# Worked example: the mean nearest-neighbour distance and density of crystals of space group Pm-3m

The following table gives calculated values for the mean nearest-neighbour distance and density of 18 crystals of space group Pm-3m. The calculations were carried out in the unnamed plane-wave code with PBE. The mean atomic mass is included for comparison. It is fixed by the formula and is not a computed result.

```
crystal      mean nearest-neighbour distance (Å)  density (g/cm³)  mean atomic mass (u)
Hf4CN3                                      2.29            13.33                 96.00
Co4C                                        2.02             7.93                 49.55
ZnNi3C                                      2.04             7.85                 50.69
Al4Ni11Cu                                   2.45             7.39                 51.07
ScIn3N4                                     2.33             7.29                 55.68
GaCu3N                                      2.16             7.20                 54.87
Zr4CN3                                      2.31             7.04                 52.37
La4Mg3InAg8                                 3.13             6.94                100.40
Sn3PbTe4                                    3.23             6.64                134.22
Sn3PbSe4                                    3.05             6.42                109.90
MgNi3C                                      2.07             6.33                 42.48
La4Se3S                                     3.03             6.17                103.08
MgZn3O4                                     2.16             5.89                 35.56
Sn4Se3S                                     3.00             5.71                 92.98
Cs3TeF                                      3.20             4.37                109.07
Sc3SnB                                      2.52             4.36                 52.88
Cs3SF                                       3.10             3.98                 89.96
Na3LiF4                                     2.29             2.62                 18.99
```

When we compare mean atomic mass and mean nearest-neighbour distance, we find that the two tend to rise together: a higher mean atomic mass mostly goes with a larger mean nearest-neighbour distance. The trend does not hold for Hf4CN3 and Sc3SnB. Although the mean atomic mass of Hf4CN3 is higher (96.00 u compared with 52.88 u), its mean nearest-neighbour distance of 2.29 Å is smaller than the 2.52 Å of Sc3SnB. The mean nearest-neighbour distance ranges from 2.02 Å for Co4C to 3.23 Å for Sn3PbTe4.